## Calculated bulk modulus, longitudinal speed of sound and transverse speed of sound for crystals that contain scandium

This table covers 12 crystals that contain scandium. It shows bulk modulus, longitudinal speed of sound and transverse speed of sound. These were computed with SevenNet-l3i5, using SevenNet.

```
crystal     structure  bulk modulus (GPa)  longitudinal speed of sound (km/s)  transverse speed of sound (km/s)
ScAl3      Cu3Au type                83.7                                6.60                               3.4
LuScF6           P2/m                95.4                                5.35                               2.8
Y3ScS4          Pm-3m                95.8                                5.53                               2.6
LaScAu2O4        C2/m               106.7                                4.23                               1.8
Y2ScAlO6          R-3               140.7                                6.87                               3.7
Sc4AlGaN6          Cm               144.6                                7.51                               3.8
Lu2ScAlO6          R3               169.9                                6.11                               3.2
Sc2AlInO6          R3               171.6                                7.62                               4.1
YScIn2N4         P2/m               175.7                                6.51                               3.5
Y2Sc3InN6        P3m1               177.8                                7.59                               4.4
ScNbO4           P2_1               185.7                                7.76                               4.1
Sc2GaN3         P-3m1               190.6                                7.62                               3.9
```

Sort the crystals by bulk modulus. The transverse speed of sound then mostly rises along the list. So a higher bulk modulus tends to go with a higher transverse speed of sound. LaScAu2O4 and ScAl3 are one exception. The bulk modulus of LaScAu2O4 is higher (106.7 GPa against 83.7 GPa). But its transverse speed of sound is lower (1.8 km/s against 3.4 km/s). The highest bulk modulus in the table belongs to Sc2GaN3. The lowest belongs to ScAl3.